### Gallium-doped crystals and their density of states near the Fermi level and substitution energy

The calculations used r2SCAN in VASP 6.6.1 and cover 10 gallium-doped crystals. For each, the table gives the density of states near the Fermi level and substitution energy.

| crystal | crystal structure | defect | DOS within 0.4 eV of the Fermi level (states/eV per atom) | substitution energy (eV) |
|---|---|---|---|---|
| NaLiSn4As4 | P2/m | Ga-doped, cell of 30 atoms | 0.23 | 0.1 |
| ScZr2InN4 | R3m | Ga-doped, cell of 32 atoms | 0.20 | -0.2 |
| MnPt3 | Cu3Au type | Ga-doped, cell of 32 atoms | 0.68 | 0.3 |
| SiSn2Pb | P2_1/m | Ga-doped, cell of 32 atoms | 0.17 | -0.4 |
| SrHg | CsCl type | Ga-doped, cell of 32 atoms | 0.64 | 0.3 |
| TaC | rock salt | Ga-doped, cell of 54 atoms | 0.28 | 3.6 |
| AlPt3 | I4/mcm | Ga-doped, cell of 32 atoms | 0.49 | 1.0 |
| MnAl12 | Im-3 | Ga-doped, cell of 26 atoms | 0.29 | 0.1 |
| Cu | fcc | Ga-doped, cell of 27 atoms | 0.27 | -0.5 |
| WSiGe | I4mm | Ga-doped, cell of 27 atoms | 0.20 | -0.3 |

Crystals with a higher substitution energy tend to have a higher density of states near the Fermi level as well. A departure from this pattern appears for Ga-doped ScZr2InN4 and Ga-doped Cu. The substitution energy is higher for Ga-doped ScZr2InN4 (-0.2 eV) than for Ga-doped Cu (-0.5 eV), yet the density of states near the Fermi level is lower for Ga-doped ScZr2InN4 (0.20 states/eV per atom) than for Ga-doped Cu (0.27 states/eV per atom). The density of states near the Fermi level is highest for Ga-doped MnPt3 and lowest for Ga-doped SiSn2Pb.